**Summary of distance to the site's neighbours and maximum gap near the Fermi level across point defects in crystals that contain gallium**

The table below gives the distance to the site's neighbours and maximum gap near the Fermi level of 7 point defects in crystals that contain gallium, all calculated with PBEsol in GPAW 26.7.0.

| crystal | crystal structure | defect | mean distance to neighbours (Å) | max. gap near the Fermi level (eV) |
|---|---|---|---|---|
| GaTe | – | 5.56% Si, sheet | 2.571 | 1.05 |
| AlGa2As3 | P6_3mc | Cd-doped, cell of 36 atoms | 2.581 | 0.46 |
| GaAs | zinc blende | 12.5% Si | 2.400 | 0.32 |
| GaSe | – | Sn-doped, sheet, cell of 36 atoms | 2.683 | 1.59 |
| GaAlAs2 | Cm | 12.5% Se, −0.8% biaxial strain in the (100) plane | 2.539 | 0.64 |
| GaInAs2 | P-4m2 | Ti-doped, cell of 32 atoms | 2.500 | 0.28 |
| Ga3In3Se4S2 | – | 16.7% Cl, sheet | 2.603 | 1.51 |

There is a general tendency for the maximum gap near the Fermi level to be larger where the distance to the site's neighbours is larger. Cd-doped AlGa2As3 has a larger distance to the site's neighbours than GaTe with 5.56% Si (2.581 Å against 2.571 Å), but its maximum gap near the Fermi level, 0.46 eV, is smaller than that of GaTe with 5.56% Si, 1.05 eV. GaTe with 5.56% Si and Cd-doped AlGa2As3 have almost the same distance to the site's neighbours (2.571 Å and 2.581 Å), but their maximum gap near the Fermi level differs clearly (1.05 eV against 0.46 eV). The maximum gap near the Fermi level ranges from 0.28 eV for Ti-doped GaInAs2 up to 1.59 eV for Sn-doped GaSe.